Band gaps of crystals of space group C2 that contain tin

For 6 crystals of space group C2 that contain tin, the band gaps were calculated with rSCAN. The program used was GPAW 26.7.0. The table below shows the results. The structures used here are not relaxed with the same method. They were relaxed earlier with PBE. Unlike the other columns, the mean atomic mass is fixed by the formula and needs no calculation.

| crystal | band gap (eV) | mean atomic mass (u) |
|---|---|---|
| Si3SnO8 | 4.1 | 27.6 |
| Si2SnO6 | 3.9 | 30.1 |
| CuAuSn4Pb4 | 0.0 | 156.4 |
| SiGe2SnO8 | 3.4 | 35.0 |
| CuAuSi4Sn4 | 0.0 | 84.8 |
| Cd4CuAuSn4 | 0.0 | 118.5 |

For the 3 crystals that contain oxygen, the mean band gap is 3.8 eV, compared with 0.0 eV for the others. The mean atomic mass and the band gap tend to move in opposite directions: a higher mean atomic mass usually goes with a smaller band gap.